**Table of surface energy and mean nearest-neighbour distance for films that contain indium**

The surface energy and mean nearest-neighbour distance given here for 19 films that contain indium are results of MACE-MPA-0 calculations run in MACE.

```
crystal,crystal structure,film,surface energy (J/m²),mean nearest-neighbour distance (Å)
GaInO3(0001),R-3,19.1 Å,1.19,2.0067
Sc2InN3(10-10),P-3m1,5.6 Å,2.16,2.0291
In2SbAs(11-20),R-3m,8.3 Å,0.31,2.8123
GaInSb2(11-20),R3m,8.9 Å,0.38,2.7154
In2Pd(010),I4/mmm,9.1 Å,0.52,2.8801
Al3GaInAs5(11-20),R3m,6.2 Å,0.57,2.4670
InSn(110),P4/mmm,4.7 Å,0.34,3.2693
Sc2In(11-20),P6_3/mmc,10.0 Å,1.07,3.0114
InP(110),zinc blende,10.4 Å,0.57,2.5460
In5BiSb4(100),Imm2,4.7 Å,0.31,2.8407
AlIn2Sb2As(010),Imm2,6.6 Å,0.39,2.6575
Al2In3As2P3(11-20),R3m,8.3 Å,0.52,2.4653
Sc2AlInN4(010),Cm,4.7 Å,1.94,2.0084
InBi(010),Immm,12.4 Å,0.19,3.0994
GaIn2As3(11-20),P3m1,6.4 Å,0.48,2.5555
Zr2InNi2(100),P4/mbm,7.1 Å,1.70,2.6231
ScAl2InO6(010),P2_1/c,7.7 Å,1.01,1.8210
InSb(10-10),wurtzite,15.9 Å,0.37,2.8385
InPt3(311),Cu3Au type,3.6 Å,1.43,2.6885
```

- A larger mean nearest-neighbour distance mostly goes with a lower surface energy in this table.
- Sc2In(11-20) has a larger mean nearest-neighbour distance than AlIn2Sb2As(010), 3.0114 Å against 2.6575 Å. Its surface energy is nevertheless higher, 1.07 J/m² against 0.39 J/m².
- For the 4 crystals that contain scandium, the mean surface energy is 1.54 J/m², against 0.62 J/m² for the rest.